The lattice parameter a, density, elastic constant C44 and elastic constant C11 of 11 crystals of the Cu3Au type that contain lead were obtained from PBEsol calculations run in VASP 6.6.1, and the results are tabulated here.

| crystal | a (Å) | density (g/cm³) | C44 (GPa) | C11 (GPa) |
|---|---|---|---|---|
| NaPb3 | 4.849 | 9.388 | 17 | 50.80 |
| MgPb3 | 4.817 | 9.598 | 17 | 55.93 |
| CaPb3 | 4.866 | 9.534 | 23 | 62.10 |
| YPb3 | 4.807 | 10.622 | 23 | 63.63 |
| SrPb3 | 4.941 | 9.769 | 28 | 66.58 |
| La3Pb | 4.987 | 8.354 | 32 | 68.45 |
| ThPb3 | 4.838 | 12.521 | 34 | 85.30 |
| Au3Pb | 4.278 | 16.925 | 5 | 120.41 |
| Pd3Pb | 4.038 | 13.277 | 69 | 212.59 |
| Ni3Pb | 3.750 | 12.071 | 87 | 241.71 |
| Pt3Pb | 4.068 | 19.544 | 64 | 255.23 |

Where the density was higher, the elastic constant C11 was usually higher too. The tendency did not hold for MgPb3 and La3Pb. MgPb3 had a density of 9.598 g/cm³ and an elastic constant C11 of 55.93 GPa, while La3Pb had 8.354 g/cm³ and 68.45 GPa, so the higher density came with the lower elastic constant C11. The values for Au3Pb and Ni3Pb did not follow the tendency either. The density was 16.925 g/cm³ for Au3Pb and 12.071 g/cm³ for Ni3Pb, so it was higher for Au3Pb, and yet the elastic constant C11 of Au3Pb, at 120.41 GPa, was lower than the 241.71 GPa of Ni3Pb.